For 6 crystals of space group Pm the table gives effective electron mass and band gap. The numbers were calculated with PBEsol, run in CP2K. The atoms sit where a prior LDA relaxation put them. The mean atomic mass column comes from the formula alone, not from the calculations.

```
crystal       electron mass (mₑ)  mean atomic mass (u)  band gap (eV)
KTlH4N2                     0.48                  34.4          0.724
Ta3NbO10                    0.54                  56.8          1.909
KNaH4N2                     0.41                  11.8          2.007
RbKH4N2                     0.40                  19.6          2.211
Mg2Sc2AlGaO8                0.45                  25.9          3.752
Si2GeN4                     0.49                  26.4          3.945
```

A larger effective electron mass usually comes with a higher mean atomic mass here, with some exceptions. Take KNaH4N2 and RbKH4N2: the effective electron mass is larger for KNaH4N2 (0.41 mₑ against 0.40 mₑ), but the mean atomic mass is lower (11.8 u against 19.6 u). Averaged over the 3 crystals that contain potassium, the effective electron mass is 0.43 mₑ, against 0.49 mₑ for the rest. The largest effective electron mass belongs to Ta3NbO10, at 0.54 mₑ, and the smallest effective electron mass to RbKH4N2, at 0.40 mₑ.